Calculated formation energy and maximum atomic spin moment for crystals that contain oxygen

The table below lists the formation energy and maximum atomic spin moment of 6 crystals that contain oxygen, calculated with PBEsol in GPAW.

```
crystal	structure	formation energy (eV/atom)	max. spin moment of an atom (μB)
ZnCuH4S2O10	P-1	-1.2580	0.65
Mn3Zn2O8	C2/m	-1.6251	2.74
Ba3Mn2RuO9	R3m	-2.1449	2.48
NbV2MoO8	Cmmm	-2.3484	1.25
NbVO4	Pbcn	-2.5658	1.53
TaVO4	P-42_1m	-2.6384	1.68
```

The largest maximum atomic spin moment in the table belongs to Mn3Zn2O8 (2.74 μB), whereas the smallest maximum atomic spin moment is found for ZnCuH4S2O10 (0.65 μB). Within this set, the formation energy shows no evident dependence on the maximum atomic spin moment.